Calculations with PBE in VASP gave the density and volume per atom shown here for 15 crystals of three elements. Mean atomic masses are taken from the formulas, not from the calculations.

\begin{tabular}{lrrr}
\hline
crystal & density (g/cm³) & mean atomic mass (u) & volume per atom (Å³) \\
\hline
AlB2H2 (Immm) & 2.17 & 10.12 & 7.7 \\
Sc4BP3 (I4/mmm) & 3.29 & 35.44 & 17.9 \\
Be4PdP (F-43m) & 4.70 & 28.91 & 10.2 \\
In3PS3 (P6mm) & 4.92 & 67.37 & 22.8 \\
PdRuS3 (cubic perovskite) & 5.24 & 60.73 & 19.3 \\
Mg2CdO3 (C2/m) & 5.26 & 34.84 & 11.0 \\
PdPt2S6 (P-3m1) & 5.48 & 76.55 & 23.2 \\
LaScN2 (P4/mmm) & 5.68 & 52.97 & 15.5 \\
GaB3Sb4 (I-42m) & 5.85 & 73.65 & 20.9 \\
TiPdSe4 (P6/mmm) & 6.62 & 78.36 & 19.6 \\
HfPb3I3 (Pm-3m) & 7.27 & 168.68 & 38.5 \\
SnBi2Sb2 (Ibam) & 7.74 & 156.04 & 33.5 \\
ZrPbO4 (F-43m) & 8.35 & 60.40 & 12.0 \\
HfHF3 (P4/mmm) & 8.58 & 47.30 & 9.2 \\
Ta3PbO (Pm-3m) & 15.44 & 153.21 & 16.5 \\
\hline
\end{tabular}

Crystals with a higher mean atomic mass tend to have a larger volume per atom. An exception is Ta3PbO: its mean atomic mass is higher than that of In3PS3 (153.21 u against 67.37 u), but its volume per atom is smaller (16.5 Å³ against 22.8 Å³). The comparison of ZrPbO4 with Sc4BP3 is also not in line with the tendency: ZrPbO4 has the higher mean atomic mass of the two (60.40 u for ZrPbO4, 35.44 u for Sc4BP3), and nevertheless its volume per atom is smaller (12.0 Å³ for ZrPbO4, 17.9 Å³ for Sc4BP3). For SnBi2Sb2 and Ta3PbO, the mean atomic mass is 156.04 u and 153.21 u respectively, nearly the same, whereas the volume per atom is 33.5 Å³ and 16.5 Å³.